Table of mean nearest-neighbour distance and work function for films with (100) faces

The table lists the mean nearest-neighbour distance and work function of 6 films with (100) faces, calculated with PBEsol in the unnamed plane-wave code.

```
crystal          crystal structure                     film  mean nearest-neighbour distance (Å)  work function (eV)
Hf2In5(100)                 P4/mbm                   10.2 Å                               2.9471                 3.8
HfGeTe(100)                      –  10 Å, Ge at the surface                               2.8033                 4.4
Zr2Ga(100)                  I4/mcm                    9.9 Å                               2.7353                 3.2
GeSn(100)                     C2/m                   10.7 Å                               2.7139                 4.3
Ga2Pd4SbAs(100)                  –   7 Å, As at the surface                               2.4824                 4.7
PdSe2(100)                    Pa-3                    9.5 Å                               2.4504                 4.8
```

PdSe2(100) has the largest work function in the table (4.8 eV). The smallest belongs to Zr2Ga(100) (3.2 eV). Where the work function is larger, the mean nearest-neighbour distance is usually smaller. Compared with Zr2Ga(100), Hf2In5(100) has the larger work function (3.8 eV against 3.2 eV) and still the larger mean nearest-neighbour distance (2.9471 Å against 2.7353 Å).